Defect formation energy and maximum shift of a host atom, computed for point defects in crystals that contain silver

This table contains 13 point defects in crystals that contain silver with their defect formation energy and maximum shift of a host atom, calculated with r2SCAN in the unnamed plane-wave code.

| crystal | crystal structure | defect | defect formation energy (eV) | max. shift of a host atom (Å) |
|---|---|---|---|---|
| Ag4SnBi | F-43m | Sn vacancy, cell of 23 atoms | 0.25 | 0.7 |
| Nb3Ag | P2/m | Ag-on-Nb antisite (site 1 of 2), cell of 32 atoms | 0.27 | 0.1 |
| Cu2AgSn | P2_1/m | Ag vacancy, cell of 31 atoms | 0.29 | 0.2 |
| In4CuAg | I422 | In-on-Cu antisite, cell of 24 atoms | 0.34 | 0.2 |
| AlCuAg | Imm2 | Cu vacancy, cell of 26 atoms | 0.36 | 0.2 |
| NiAg2Sn | P4/nmm | Ag vacancy (13-fold site), cell of 31 atoms | 0.48 | 0.1 |
| YMgAg | P-62m | Mg vacancy (9-fold site), cell of 26 atoms | 0.58 | 0.8 |
| AgAu3 | R-3m | Ag vacancy, cell of 31 atoms | 0.60 | 0.0 |
| Ag3Au | I4/mmm | Ag vacancy (site 2 of 2), cell of 31 atoms | 0.79 | 0.1 |
| CdAg2GeTe4 | I-4 | Ge-on-Cd antisite, cell of 32 atoms | 1.79 | 0.4 |
| NaLiAg2Cl4 | Pmm2 | Ag interstitial, cell of 33 atoms | 2.44 | 1.0 |
| In4AgSbSe8 | R3m | Se vacancy (next to 1 Ag and 3 In), cell of 27 atoms | 2.72 | 0.6 |
| ScZrAgSe4 | Imma | Sc vacancy, cell of 27 atoms | 7.24 | 0.2 |

No clear dependence of defect formation energy on maximum shift of a host atom is apparent in these data. Maximum shift of a host atom ranges from 0.0 Å for the Ag vacancy in AgAu3 to 1.0 Å for the Ag interstitial in NaLiAg2Cl4. All defects are neutral, and defect energies are given relative to the pure elements as the source and sink of atoms.